The table below lists the ionisation energy and electron affinity of 10 sheets that contain sulfur, as they were calculated with rVV10 in Quantum ESPRESSO 7.5. The crystal structures had been relaxed beforehand with PBE+D3(BJ).

| crystal | form | ionisation energy (eV) | electron affinity (eV) |
|---|---|---|---|
| SnS2 | parallel, S over Sn | 6.84 | 5.58 |
| ZrSnS4 | 3 layers | 6.65 | 6.54 |
| Sb2S3 | 2 layers | 5.99 | 4.95 |
| WMoS4 | single layer | 5.94 | 4.15 |
| MoSeS | 2 layers | 5.93 | 4.74 |
| HfSeS | 3 layers | 5.81 | 5.16 |
| PtS2 | 4 layers | 5.47 | 5.04 |
| WS2 | 2 layers | 5.39 | 4.07 |
| MoS2 | 4 layers | 5.39 | 4.51 |
| Mo2Se3S | 2 layers | 4.96 | 4.00 |

Among the crystals of the table, SnS2 had the highest ionisation energy, at 6.84 eV, and Mo2Se3S the lowest, at 4.96 eV. As a tendency, the ionisation energy increased along with the electron affinity across the table. One exception was PtS2: its electron affinity was larger than that of WMoS4 (5.04 eV against 4.15 eV), yet its ionisation energy, 5.47 eV, was lower than the 5.94 eV of WMoS4.